For 11 crystals of space group R3 that contain nitrogen, we calculated the Poisson's ratio, Young's modulus, longitudinal speed of sound and Debye temperature with MACE-MPA-0, using MACE 0.3.16. The results are collected in the table.

| crystal | Poisson's ratio | Young's modulus (GPa) | longitudinal speed of sound (km/s) | elastic Debye temperature (K) |
|---|---|---|---|---|
| Zr3Sn3N8 | 0.385 | 66.1 | 4.81 | 278.04 |
| In5BN6 | 0.309 | 137.3 | 5.31 | 387.90 |
| Zr3Ge3N8 | 0.321 | 121.1 | 5.61 | 409.12 |
| Sc3GaIn2N6 | 0.322 | 124.0 | 5.99 | 420.74 |
| Sc3Ga2InN6 | 0.319 | 125.7 | 6.13 | 440.00 |
| Hf3Si3N8 | 0.294 | 194.9 | 5.88 | 465.69 |
| Zr3Si3N8 | 0.282 | 167.9 | 6.79 | 543.54 |
| TaWMoN3 | 0.313 | 480.9 | 7.06 | 563.95 |
| ScGa5N6 | 0.263 | 212.8 | 6.90 | 565.59 |
| AlGa5N6 | 0.234 | 253.3 | 7.31 | 629.81 |
| Si3Ge3N8 | 0.268 | 299.7 | 9.02 | 762.96 |

With 480.9 GPa, the Young's modulus of TaWMoN3 is the highest in this table. The Young's modulus of Zr3Sn3N8, 66.1 GPa, is the lowest. In most cases, the crystals whose Young's modulus is higher are also those whose Debye temperature is higher. One exception is In5BN6, whose Young's modulus of 137.3 GPa is higher than the 124.0 GPa of Sc3GaIn2N6, whilst its Debye temperature, 387.90 K, is lower than 420.74 K. The series Zr3Si3N8 167.9 GPa, Zr3Ge3N8 121.1 GPa, Zr3Sn3N8 66.1 GPa replaces one element by the next one down its group, and each replacement lowers the Young's modulus. Among the crystals in the table, 3 contain zirconium. Their mean Young's modulus is 118.4 GPa, compared with 228.6 GPa for all others.